## The band gaps of crystals of space group Cm that contain phosphorus

Listed below are 14 crystals of space group Cm that contain phosphorus together with their band gaps, as calculated with PBE using GPAW 26.7.0. The geometries had been optimized with PBEsol prior to the calculations reported here. The column with the mean atomic mass is derived from the formula and not from any calculation.

\begin{tabular}{lrr}
\hline
crystal & mean atomic mass (u) & band gap (eV) \\
\hline
Ga7AsP6 & 53.49 & 1.53 \\
Al2GaInP4 & 45.30 & 1.50 \\
Al7AsP6 & 32.12 & 1.48 \\
Al2In3As2P3 & 64.12 & 1.01 \\
Al7InSb2As2P4 & 51.31 & 0.70 \\
Ga5SbAs2P2 & 68.22 & 0.60 \\
Al3In3Sb2As2P2 & 73.39 & 0.58 \\
In7AsP6 & 76.04 & 0.49 \\
Ga3In3SbAs2P3 & 76.51 & 0.00 \\
InAsP2 & 62.92 & 0.00 \\
ReMoAs2P2 & 82.33 & 0.00 \\
Ge2SnPbAs2P2 & 85.37 & 0.00 \\
WMo4As4P & 89.83 & 0.00 \\
Nb4AsP3 & 67.43 & 0.00 \\
\hline
\end{tabular}

For most pairs of crystals, the one with the higher mean atomic mass has the smaller band gap. Al3In3Sb2As2P2 and InAsP2 run against this tendency. Al3In3Sb2As2P2 has the higher mean atomic mass of the two (73.39 u and 62.92 u), while its band gap is larger (0.58 eV and 0.00 eV).

The series Al7AsP6 1.48 eV, Ga7AsP6 1.53 eV, In7AsP6 0.49 eV differs in only one element, taken from successive rows of the same group. The band gap shows no steady trend along it. The band gap of Al2In3As2P3 is 1.01 eV and that of InAsP2 is 0.00 eV, a clear difference, even though their mean atomic mass is nearly equal at 64.12 u and 62.92 u.